Here are band gap and lattice parameter c of 11 crystals of space group C2. Every number comes from a PBEsol calculation in the unnamed code. As a rule, band gaps calculated with PBEsol come out smaller than measured.

| crystal | band gap (eV) | c (Å) |
|---|---|---|
| ZrTiN2 | 0.0 | 5.373 |
| Ag2BiSbO4 | 0.8 | 5.606 |
| Si2SnO6 | 3.3 | 5.680 |
| Zn2Si2SbAs3 | 0.6 | 5.714 |
| Na2BiSbO4 | 1.0 | 5.744 |
| Cs2BiSbO4 | 2.3 | 5.787 |
| Zn2Sn2SbP3 | 0.3 | 5.789 |
| K2BiSbO4 | 1.7 | 5.803 |
| Zn2Si2Sb3As | 0.5 | 5.910 |
| Zn2Sn2Sb3P | 0.0 | 6.097 |
| KInP2S7 | 2.1 | 6.328 |

There is no discernible trend of band gap with lattice parameter c among these entries. With lattice parameter c at 5.680 Å and 5.714 Å, Si2SnO6 and Zn2Si2SbAs3 are almost equal there, yet their band gap differs: 3.3 eV against 0.6 eV. For the 4 entries that contain zinc, the average band gap comes to 0.3 eV, and for the remainder to 1.6 eV.